# Lattice parameter a, density and elastic constant C11 in crystals with the Heusler structure

The lattice parameter a, density and elastic constant C11 of 11 crystals with the Heusler structure follow. They were calculated with SevenNet, using SevenNet-l3i5.

```
crystal	a (Å)	density (g/cm³)	C11 (GPa)
AlNiCu2	5.77	7.35	130.2
Cu2AuSn	6.37	11.36	92.8
CoNi2Si	5.51	8.11	168.4
MnNi2Sb	6.06	8.77	83.0
AlRu2Mo	6.12	9.42	306.8
MgNi2Sn	6.16	7.40	123.3
Li2TiAl	6.22	2.45	40.9
Zn2FeSi	6.10	6.29	55.3
Cr2CoPb	6.25	10.07	142.0
AlRu2W	6.15	11.79	273.2
FeRu2Pb	6.28	12.45	180.0
```

The density and the elastic constant C11 tend to rise together. A higher density usually comes with a higher elastic constant C11. Not every pair fits. For Cu2AuSn the density is 11.36 g/cm³ and the elastic constant C11 is 92.8 GPa. For CoNi2Si they are 8.11 g/cm³ and 168.4 GPa. The elastic constant C11 of Cu2AuSn is lower, although its density is higher.